This table covers 14 bismuth-doped crystals and gives change in volume per atom, distance to the site's neighbours and substitution energy for each. The values come from r2SCAN calculations run in GPAW.

| crystal | crystal structure | defect | change in volume (%) | mean distance to neighbours (Å) | substitution energy (eV) |
|---|---|---|---|---|---|
| Si5C3 | Pm | Bi-doped, cell of 32 atoms | 2.196 | 2.241 | 4.135 |
| SiGe | wurtzite | Bi-doped, cell of 36 atoms | 2.051 | 2.652 | 1.787 |
| Na2CdPb | F-43m | Bi-doped, cell of 32 atoms | 2.978 | 3.350 | 0.398 |
| Ge2TeSe | R3m | Bi-doped, cell of 28 atoms | 0.984 | 2.987 | 1.044 |
| RuTe2 | Pa-3 | Bi-doped, cell of 24 atoms | 0.774 | 2.763 | 1.386 |
| CdAs2 | I4_122 | Bi-doped, cell of 24 atoms | 1.981 | 2.831 | 0.505 |
| HfSnS4 | Imma | Bi-doped, cell of 24 atoms | 2.311 | 2.721 | 4.997 |
| VSiC2 | P3m1 | Bi-doped, cell of 48 atoms | 2.553 | 2.306 | 3.996 |
| Zr3SiO8 | Cmmm | Bi-doped, cell of 24 atoms | 2.192 | 2.221 | 8.307 |
| Si7Sn | Amm2 | Bi-doped, cell of 32 atoms | 0.329 | 2.630 | 1.100 |
| Be4Te3Se | P-43m | Bi-doped, cell of 32 atoms | 0.322 | 2.483 | 2.585 |
| Ti3NbO8 | Pmm2 | Bi-doped, cell of 24 atoms | 0.714 | 2.247 | 5.197 |
| YAl2Ge2 | P-3m1 | Bi-doped, cell of 30 atoms | 2.967 | 2.789 | 1.464 |
| Li2Cu2TeSe | P4mm | Bi-doped, cell of 24 atoms | 0.386 | 2.795 | 1.444 |

The substitution energy of Bi-doped Zr3SiO8 is the highest here, at 8.307 eV. That of Bi-doped Na2CdPb is the lowest, at 0.398 eV. Sort the rows by distance to the site's neighbours, and the substitution energy mostly falls.

Exceptions exist. Take Bi-doped HfSnS4: its distance to the site's neighbours, 2.721 Å, is larger than that of Bi-doped Be4Te3Se, 2.483 Å. Yet its substitution energy, 4.997 eV, is higher than that of Bi-doped Be4Te3Se, 2.585 eV. Bi-doped YAl2Ge2 and Bi-doped Si7Sn are another exception. Bi-doped YAl2Ge2 has the larger distance to the site's neighbours, 2.789 Å against 2.630 Å. Yet its substitution energy is higher, 1.464 eV against 1.100 eV. Bi-doped RuTe2 and Bi-doped HfSnS4 match in distance to the site's neighbours (2.763 Å, 2.721 Å) but not in substitution energy (1.386 eV, 4.997 eV).

These defect energies assume no charge and exchange of atoms with the pure elements.